Results for films with (10-10) faces that contain oxygen: band gap, electron affinity and mean nearest-neighbour distance

The table lists the band gap, electron affinity and mean nearest-neighbour distance of 9 films with (10-10) faces that contain oxygen. All values were calculated with r2SCAN in the unnamed code.

<table>
<tr><th>crystal</th><th>crystal structure</th><th>film</th><th>band gap (eV)</th><th>electron affinity (eV)</th><th>mean nearest-neighbour distance (Å)</th></tr>
<tr><td>SiO2(10-10)</td><td>P3_121</td><td>7.2 Å</td><td>2.8</td><td>4.873</td><td>1.556</td></tr>
<tr><td>AlInO3(10-10)</td><td>P6_3/mmc</td><td>5.6 Å</td><td>2.1</td><td>4.088</td><td>1.888</td></tr>
<tr><td>Mg2Zn3CdO6(10-10)</td><td>P31m</td><td>9.9 Å</td><td>2.1</td><td>3.874</td><td>1.942</td></tr>
<tr><td>AlCuO2(10-10)</td><td>P6_3/mmc</td><td>4.9 Å</td><td>1.7</td><td>3.055</td><td>1.834</td></tr>
<tr><td>SrNiO3(10-10)</td><td>P6_3mc</td><td>4.6 Å</td><td>1.5</td><td>2.653</td><td>1.992</td></tr>
<tr><td>AlAgO2(10-10)</td><td>P6_3/mmc</td><td>7.5 Å</td><td>1.5</td><td>3.817</td><td>1.929</td></tr>
<tr><td>ZnO(10-10)</td><td>wurtzite</td><td>11.4 Å</td><td>1.3</td><td>4.583</td><td>1.916</td></tr>
<tr><td>MgZn2Cd3O6(10-10)</td><td>P31m</td><td>15.2 Å</td><td>1.1</td><td>4.681</td><td>1.996</td></tr>
<tr><td>MgCdO2(10-10)</td><td>R-3m</td><td>5.4 Å</td><td>0.7</td><td>3.437</td><td>1.987</td></tr>
</table>

In most pairs of crystals, the one with the larger band gap has the smaller mean nearest-neighbour distance. Mg2Zn3CdO6(10-10) does not fit this pattern when set beside ZnO(10-10). Its band gap is larger, 2.1 eV against 1.3 eV. Its mean nearest-neighbour distance is larger, 1.942 Å against 1.916 Å. MgZn2Cd3O6(10-10) has the largest mean nearest-neighbour distance of the table, 1.996 Å. SiO2(10-10) has the smallest, 1.556 Å.